# Table: band gap, lattice parameter c, mean nearest-neighbour distance and formation energy of crystals of space group I4_1md that contain oxygen

The table below lists the band gap, lattice parameter c, mean nearest-neighbour distance and formation energy of 10 crystals of space group I4_1md that contain oxygen, all calculated with LDA in SIESTA 5.4.2.

| crystal | band gap (eV) | c (Å) | mean nearest-neighbour distance (Å) | formation energy (eV/atom) |
|---|---|---|---|---|
| HfTiO4 | 2.4 | 6.12 | 1.949 | -3.74 |
| IrRuO4 | 0.0 | 6.23 | 1.926 | -1.46 |
| HfVO4 | 0.0 | 6.02 | 1.918 | -3.34 |
| GaIrO4 | 0.0 | 6.14 | 1.915 | -1.60 |
| AlIrO4 | 0.0 | 5.94 | 1.872 | -2.15 |
| SnSiO4 | 2.2 | 5.94 | 1.804 | -2.47 |
| HfSiO4 | 3.1 | 5.95 | 1.797 | -3.38 |
| SiGeO4 | 2.9 | 5.59 | 1.783 | -2.60 |
| TiSiO4 | 1.4 | 5.69 | 1.780 | -3.35 |
| VSiO4 | 0.0 | 5.66 | 1.773 | -3.02 |

- The table showed a tendency for the lattice parameter c to be larger in crystals whose mean nearest-neighbour distance was larger.
- AlIrO4 and HfSiO4 were one exception. Although AlIrO4 had the larger mean nearest-neighbour distance (1.872 Å, against 1.797 Å for HfSiO4), its lattice parameter c of 5.94 Å was smaller than the 5.95 Å of HfSiO4.
- Mean lattice parameter c: 5.77 Å for the 5 crystals that contain silicon, 6.09 Å for the others.